**Work function and surface energy in films that contain gold, calculated values**

The table lists 11 films that contain gold. For each crystal it gives the work function and surface energy. All values were calculated with PBE in Quantum ESPRESSO.

\begin{tabular}{lrrrr}
\hline
crystal & crystal structure & film & work function (eV) & surface energy (J/m²) \\
\hline
In8CuAu(010) & C222 & 11.9 Å & 3.89 & 0.377 \\
CuAuSn8(010) & C222 & 11.7 Å & 4.01 & 0.319 \\
AuSn2Pb2(100) & Aea2 & 10.4 Å & 4.02 & 0.382 \\
AuSn2(100) & Pbca & 7.1 Å & 4.03 & 0.526 \\
In2Au3Bi(010) & C2/m & 10.8 Å & 4.11 & 0.223 \\
AuSn4(110) & Ccce & 11.6 Å & 4.11 & 0.415 \\
Al2Au(110) & antifluorite & 4.3 Å & 4.47 & 1.057 \\
Ag3Au(0001) & P6\_3/mmc & 7.2 Å & 4.64 & 0.758 \\
AuPt(10-10) & R-3m & 6.6 Å & 5.52 & 1.231 \\
AuPt3(111) & Cu3Au type & 6.9 Å & 5.71 & 1.299 \\
LiAuO(100) & I4/mmm & 9.2 Å & 5.93 & 1.595 \\
\hline
\end{tabular}

- Of all crystals here, LiAuO(100) has the largest work function. Its value is 5.93 eV. The smallest work function is that of In8CuAu(010), at 3.89 eV.
- Crystals with a larger work function mostly have a higher surface energy as well. This is a tendency, not a strict rule.
- An exception: In2Au3Bi(010) has a work function of 4.11 eV, above the 4.02 eV of AuSn2Pb2(100). Its surface energy, 0.223 J/m², is lower than the 0.382 J/m² of AuSn2Pb2(100).
- 4 crystals contain tin. Their mean work function is 4.04 eV. The mean for the others is 4.90 eV.